### Table of band gap and mean nearest-neighbour distance for crystals that contain gallium

For 15 crystals that contain gallium, the band gap and mean nearest-neighbour distance were calculated with PW91 in GPAW and are given in the table.

| crystal | structure | band gap (eV) | mean nearest-neighbour distance (Å) |
|---|---|---|---|
| ScGa3O6 | R3 | 3.02 | 1.99 |
| ScGaN2 | P3m1 | 2.04 | 2.02 |
| AlGa2P3 | P3m1 | 1.68 | 2.39 |
| AlGaIn2O6 | P-6m2 | 1.60 | 1.99 |
| GaInO3 | R-3 | 1.48 | 2.02 |
| AlGaInP3 | Imm2 | 1.34 | 2.42 |
| GaAl3As4 | P-43m | 1.02 | 2.48 |
| AlGa4InP6 | P3m1 | 0.99 | 2.40 |
| GaP | R-3m | 0.79 | 2.32 |
| GaCuS2 | I-42d | 0.58 | 2.32 |
| Ga4As3P | Pc | 0.40 | 2.45 |
| Ga2Mo | P6_3/mmc | 0.00 | 2.55 |
| GaAuAsP | P3m1 | 0.00 | 2.43 |
| GaP | WC type | 0.00 | 2.63 |
| HfGa2 | P6/mmm | 0.00 | 2.65 |

With a mean nearest-neighbour distance of 2.42 Å, AlGaInP3 is close to GaAuAsP at 2.43 Å. The band gap of AlGaInP3, 1.34 eV, differs clearly from the 0.00 eV of GaAuAsP. Crystals with a larger mean nearest-neighbour distance tend to have a smaller band gap. Compared with GaCuS2, AlGaInP3 goes against the tendency. Its mean nearest-neighbour distance is larger (2.42 Å against 2.32 Å), but its band gap is larger (1.34 eV against 0.58 eV).